This table gives the change in volume per atom, distance to the site's neighbours and maximum gap near the Fermi level of 9 aluminium-doped crystals as calculated with r2SCAN+rVV10 in the unnamed code.

```
crystal,crystal structure,defect,change in volume (%),mean distance to neighbours (Å),max. gap near the Fermi level (eV)
Ca2Ga2O5,Ima2,"Al-doped, cell of 36 atoms",-1.1,1.931,3.2
Mg2Si,antifluorite,"Al-doped, cell of 48 atoms",-0.7,2.631,0.4
MgZnGeSnO6,R3,"Al-doped, cell of 40 atoms",-0.3,1.869,2.9
CuIrGeS4,Imma,"Al-doped, cell of 28 atoms",-0.1,2.391,0.8
AgGaS2,I-42d,"Al-doped, cell of 64 atoms",-0.1,2.255,1.6
GaSb,zinc blende,"Al-doped, cell of 54 atoms",0.1,2.656,0.5
Mg3ZnO4,Pm-3m,"Al-doped, cell of 64 atoms",0.5,1.945,2.9
Si4GeSn,P3m1,"Al-doped, cell of 24 atoms",0.8,2.443,0.4
BN,zinc blende,"Al-doped, cell of 54 atoms",2.7,1.744,4.8
```

In the change in volume per atom column, the top value is found for Al-doped BN and the bottom value for Al-doped Ca2Ga2O5, 2.7 % and -1.1 % respectively. In these data the distance to the site's neighbours does not follow the change in volume per atom in any evident way.